This table holds calculated volume per atom, density of states near the Fermi level and density for 8 crystals of space group P6/mmm, obtained with vdW-DF-cx in VASP. The mean atomic mass followed directly from the chemical formula.

| crystal | volume per atom (Å³) | mean atomic mass (u) | DOS within 0.2 eV of the Fermi level (states/eV per atom) | density (g/cm³) |
|---|---|---|---|---|
| TaB2 | 9.1 | 67.5 | 0.331 | 12.26 |
| VB2 | 7.8 | 24.2 | 0.402 | 5.16 |
| MnB2 | 7.5 | 25.5 | 0.322 | 5.68 |
| TiB2 | 8.5 | 23.2 | 0.128 | 4.54 |
| SnSb | 27.7 | 120.2 | 0.516 | 7.20 |
| AlB2 | 8.6 | 16.2 | 0.124 | 3.14 |
| HfB2 | 9.8 | 66.7 | 0.099 | 11.26 |
| ZrB2 | 10.2 | 37.6 | 0.103 | 6.13 |

Where the volume per atom was larger, the mean atomic mass was usually higher too. This did not hold for AlB2 and MnB2. AlB2 had a larger volume per atom (8.6 Å³, against 7.5 Å³ for MnB2), and yet its mean atomic mass was lower: 16.2 u against 25.5 u. The volume per atom varied without a steady direction along TiB2 8.5 Å³, ZrB2 10.2 Å³, HfB2 9.8 Å³, where only one element changed down its group. SnSb had the largest volume per atom, 27.7 Å³, and MnB2 the smallest, 7.5 Å³.